Calculated formation energy and band gap of crystals of space group I4/mcm that contain oxygen

This section treats 16 crystals of space group I4/mcm that contain oxygen. The table gives their formation energy and band gap, each computed with PBE in GPAW.

```
crystal    formation energy (eV/atom)  band gap (eV)
LaTiO3                          -3.18           0.00
SrRuO3                          -1.77           0.00
SrCu2B2O6                       -1.87           0.00
SrCu2P2O6                       -1.29           0.00
MnCdO3                          -1.31           0.33
CaMnO3                          -2.24           0.61
LuScO3                          -2.81           0.84
MgSnO3                          -1.73           1.46
PbTiO3                          -2.25           1.57
LuYO3                           -3.14           2.07
CaSnO3                          -2.17           2.14
CaTiO3                          -3.10           2.32
LaAlO3                          -3.25           3.57
SrZrO3                          -3.30           3.64
YAlO3                           -3.24           3.71
CaZrO3                          -3.25           3.74
```

On the whole, the formation energy falls as the band gap rises, although the trend admits exceptions. Compare CaSnO3 with LaTiO3. The band gap of CaSnO3 is larger (2.14 eV against 0.00 eV), while its formation energy is higher (-2.17 eV/atom against -3.18 eV/atom).